For 19 crystals of space group Pm-3m, the bulk modulus, density and mean nearest-neighbour distance were calculated with LDA, using GPAW 26.7.0, and the results are collected in the following table. The mean atomic mass given in the table is not a result of the calculations but follows directly from the formula.

| crystal | mean atomic mass (u) | bulk modulus (GPa) | density (g/cm³) | mean nearest-neighbour distance (Å) |
|---|---|---|---|---|
| MgPb3Se4 | 120.22 | 59.8 | 7.69 | 2.961 |
| Hf3NbC4 | 84.55 | 285.4 | 12.04 | 2.268 |
| Sc4Sb3As | 77.50 | 81.1 | 5.70 | 2.826 |
| Mg3PbSe4 | 74.50 | 64.1 | 5.58 | 2.809 |
| Ca3BiN | 68.64 | 65.3 | 5.19 | 2.593 |
| HfNb3C4 | 63.16 | 318.3 | 9.50 | 2.227 |
| Y4PS3 | 60.35 | 108.4 | 4.96 | 2.723 |
| Y4P3S | 60.08 | 102.0 | 4.75 | 2.759 |
| CsLi3Br4 | 59.17 | 21.7 | 3.31 | 3.095 |
| Zr4PN3 | 54.74 | 227.9 | 6.94 | 2.357 |
| Ti3InC | 54.09 | 171.8 | 6.24 | 2.252 |
| Sc3InC | 52.34 | 113.6 | 4.93 | 2.409 |
| Ca3SbN | 51.20 | 68.6 | 3.96 | 2.573 |
| Ti3InN4 | 39.31 | 278.6 | 6.56 | 2.151 |
| Ca3PCl3 | 36.79 | 49.8 | 2.52 | 2.770 |
| Ca3PN | 33.04 | 74.1 | 2.78 | 2.501 |
| Mg3CdO4 | 31.17 | 168.2 | 5.06 | 2.170 |
| CeB6 | 29.28 | 187.8 | 5.09 | 1.808 |
| Mg3ZnO4 | 25.29 | 181.5 | 4.62 | 2.087 |

Crystals with a higher bulk modulus tend, on the whole, to have a smaller mean nearest-neighbour distance. Hf3NbC4 departs from this tendency. Its bulk modulus is higher than that of Mg3ZnO4 (285.4 GPa against 181.5 GPa), yet its mean nearest-neighbour distance is larger (2.268 Å against 2.087 Å).

The comparison of HfNb3C4 with CeB6 likewise departs from the trend. Here HfNb3C4 exhibits the higher bulk modulus (318.3 GPa versus 187.8 GPa), yet its mean nearest-neighbour distance of 2.227 Å is larger than the 1.808 Å found for CeB6. Within this set, the highest bulk modulus belongs to HfNb3C4 (318.3 GPa), while the lowest bulk modulus is found for CsLi3Br4 (21.7 GPa).